A table of electron affinity, minimum direct gap and ionisation energy for films with (11-20) faces

The table below lists the electron affinity, minimum direct gap and ionisation energy of 19 films with (11-20) faces, all calculated with HISS in the unnamed code. All calculations start from structures relaxed earlier with HSE06.

```json
[
  {"crystal": "Al2Ga3SbP4(11-20)", "crystal structure": "R3m", "film": "5.9 Å", "electron affinity (eV)": 4.8, "minimum direct gap (eV)": 0.92, "ionisation energy (eV)": 5.713},
  {"crystal": "ZnTe(11-20)", "crystal structure": "P6_422", "film": "7.1 Å", "electron affinity (eV)": 3.9, "minimum direct gap (eV)": 1.55, "ionisation energy (eV)": 5.420},
  {"crystal": "MgZn2P2(11-20)", "crystal structure": "P-3m1", "film": "5.9 Å", "electron affinity (eV)": 4.0, "minimum direct gap (eV)": 1.61, "ionisation energy (eV)": 5.477},
  {"crystal": "InHgPSe(11-20)", "crystal structure": "R3m", "film": "12.6 Å", "electron affinity (eV)": 4.4, "minimum direct gap (eV)": 1.67, "ionisation energy (eV)": 6.022},
  {"crystal": "SrMg2As2(11-20)", "crystal structure": "P-3m1", "film": "8.8 Å", "electron affinity (eV)": 2.7, "minimum direct gap (eV)": 2.15, "ionisation energy (eV)": 4.824},
  {"crystal": "In4AsP3(11-20)", "crystal structure": "P3m1", "film": "8.4 Å", "electron affinity (eV)": 3.6, "minimum direct gap (eV)": 2.38, "ionisation energy (eV)": 5.972},
  {"crystal": "RbGaSbH(11-20)", "crystal structure": "P3m1", "film": "10.9 Å", "electron affinity (eV)": 2.3, "minimum direct gap (eV)": 2.38, "ionisation energy (eV)": 4.452},
  {"crystal": "Y2ZnNiO6(11-20)", "crystal structure": "R-3", "film": "10.9 Å", "electron affinity (eV)": 5.3, "minimum direct gap (eV)": 2.69, "ionisation energy (eV)": 7.881},
  {"crystal": "In2O3(11-20)", "crystal structure": "R-3c", "film": "11.0 Å", "electron affinity (eV)": 5.3, "minimum direct gap (eV)": 2.87, "ionisation energy (eV)": 8.183},
  {"crystal": "ZnInAsSe(11-20)", "crystal structure": "R3m", "film": "4.2 Å", "electron affinity (eV)": 3.2, "minimum direct gap (eV)": 2.95, "ionisation energy (eV)": 6.168},
  {"crystal": "ZnAlPS(11-20)", "crystal structure": "R3m", "film": "13.4 Å", "electron affinity (eV)": 3.7, "minimum direct gap (eV)": 3.14, "ionisation energy (eV)": 6.640},
  {"crystal": "ZnSe(11-20)", "crystal structure": "R3m", "film": "10.0 Å", "electron affinity (eV)": 3.4, "minimum direct gap (eV)": 3.31, "ionisation energy (eV)": 6.694},
  {"crystal": "Zn2Cd2SeS3(11-20)", "crystal structure": "R3m", "film": "4.0 Å", "electron affinity (eV)": 3.3, "minimum direct gap (eV)": 3.68, "ionisation energy (eV)": 6.948},
  {"crystal": "ZrZnN2(11-20)", "crystal structure": "P3m1", "film": "9.8 Å", "electron affinity (eV)": 1.4, "minimum direct gap (eV)": 3.74, "ionisation energy (eV)": 5.165},
  {"crystal": "CuScO2(11-20)", "crystal structure": "R-3m", "film": "4.8 Å", "electron affinity (eV)": 1.4, "minimum direct gap (eV)": 3.93, "ionisation energy (eV)": 5.261},
  {"crystal": "ZnSiO3(11-20)", "crystal structure": "R-3", "film": "4.8 Å", "electron affinity (eV)": 3.1, "minimum direct gap (eV)": 5.57, "ionisation energy (eV)": 8.642},
  {"crystal": "MgTiO3(11-20)", "crystal structure": "R3c", "film": "7.6 Å", "electron affinity (eV)": 3.1, "minimum direct gap (eV)": 5.63, "ionisation energy (eV)": 8.698},
  {"crystal": "La2MgHfO6(11-20)", "crystal structure": "R-3", "film": "5.7 Å", "electron affinity (eV)": 1.4, "minimum direct gap (eV)": 5.65, "ionisation energy (eV)": 6.956},
  {"crystal": "SrTa2O6(11-20)", "crystal structure": "P-31m", "film": "5.3 Å", "electron affinity (eV)": 1.7, "minimum direct gap (eV)": 6.83, "ionisation energy (eV)": 8.374}
]
```

At one end of the range lies SrTa2O6(11-20), with a minimum direct gap of 6.83 eV. At the other lies Al2Ga3SbP4(11-20), with 0.92 eV. In most cases, a crystal with a larger electron affinity has a smaller minimum direct gap. Compared with SrMg2As2(11-20), ZnAlPS(11-20) has the larger electron affinity (3.7 eV against 2.7 eV). Even so, its minimum direct gap is larger: 3.14 eV against 2.15 eV. Likewise, ZnSe(11-20) has a larger electron affinity than RbGaSbH(11-20) (3.4 eV versus 2.3 eV), while its minimum direct gap is larger, with 3.31 eV for ZnSe(11-20) against 2.38 eV for RbGaSbH(11-20). The 7 crystals that contain oxygen have a mean minimum direct gap of 4.74 eV, the others one of 2.46 eV.